Listed here are 13 crystals that contain gold together with their volume per atom, formation energy and density. The calculations used PBEsol as implemented in VASP 6.6.1. Only the mean atomic mass is not calculated. It is fixed by the formula.

```
crystal               volume per atom (Å³)  formation energy (eV/atom)  mean atomic mass (u)  density (g/cm³)
Tl2Au2SnS4 (Ibam)                    24.64                      -0.244                 116.6            7.861
Y2AgAuO4 (P-6m2)                     16.15                      -2.326                  68.3            7.026
AgAu7O4 (P2/m)                       17.06                       0.073                 129.2           12.577
In6Ni2CuAg3Au3 (R3)                  18.75                      -0.067                 119.0           10.533
GdAuSb2 (P4/nmm)                     23.50                      -0.733                 149.4           10.559
LaYAu2Bi4 (P4mm)                     26.09                      -0.626                 182.2           11.596
LiAl4Au (Cccm)                       16.06                      -0.189                  52.0            5.374
AuPd2Sn (Ama2)                       16.49                      -0.370                 132.1           13.304
Ni6Cu2AuSn3 (Immm)                   13.31                      -0.171                  86.0           10.729
InAuO2 (P3m1)                        16.50                      -0.470                  85.9            8.647
Ga2Au (antifluorite)                 18.77                      -0.250                 112.1            9.919
ZrCdAu6Se6 (R3)                      24.23                      -0.245                 132.8            9.100
InCoAu (P6_3/mmc)                    15.66                       0.125                 123.6           13.101
```

The density is highest for AuPd2Sn and lowest for LiAl4Au, at 13.304 g/cm³ and 5.374 g/cm³ respectively. As a rule, the entries with a higher mean atomic mass are also those with a higher density. GdAuSb2 and InCoAu go against this: GdAuSb2 has the higher mean atomic mass of the two (149.4 u against 123.6 u), yet its density is lower, 10.559 g/cm³ against 13.101 g/cm³. More space per atom accounts for the difference. With 23.50 Å³ per atom against 15.66 Å³ for InCoAu, GdAuSb2 ends up less dense, although its atoms are heavier. ZrCdAu6Se6 and Ni6Cu2AuSn3 are another exception. ZrCdAu6Se6 has the higher mean atomic mass (132.8 u against 86.0 u), yet its density is lower, at 9.100 g/cm³ compared with 10.729 g/cm³. ZrCdAu6Se6 has heavier atoms than Ni6Cu2AuSn3, yet it is less dense because they take up more room, with a volume per atom of 24.23 Å³ against 13.31 Å³. Density is mean atomic mass over volume per atom, so the extra volume outweighs the extra mass. Similar mean atomic masses (132.1 u for AuPd2Sn, 132.8 u for ZrCdAu6Se6) do not bring similar densities here: 13.304 g/cm³ against 9.100 g/cm³. Whether each of these crystals can be made is not settled by such calculations, and some of them exist only on paper.